Work function and density of states near the Fermi level across films with (100) faces

Here are 6 films with (100) faces. Their work function and density of states near the Fermi level were calculated with r2SCAN in VASP 6.6.1. All structures had been relaxed with PBE before these runs.

```
crystal,crystal structure,film,work function (eV),DOS within 0.2 eV of the Fermi level (states/eV per atom)
La2BiO2(100),I4/mmm,8.2 Å,2.8,0.3
AlCu3(100),Pmmn,6.4 Å,4.8,0.4
NiGe(100),Pnma,5.4 Å,4.6,0.6
Co2SiGe(100),C2/m,5.8 Å,4.5,0.7
TiW2(100),C2/m,15.7 Å,3.7,1.0
CsO2(100),I4/mmm,4.5 Å,3.7,2.1
```

CsO2(100) tops the table in density of states near the Fermi level with 2.1 states/eV per atom, while La2BiO2(100) sits at the bottom with 0.3 states/eV per atom. I see no consistent link between the work function and the density of states near the Fermi level in these data.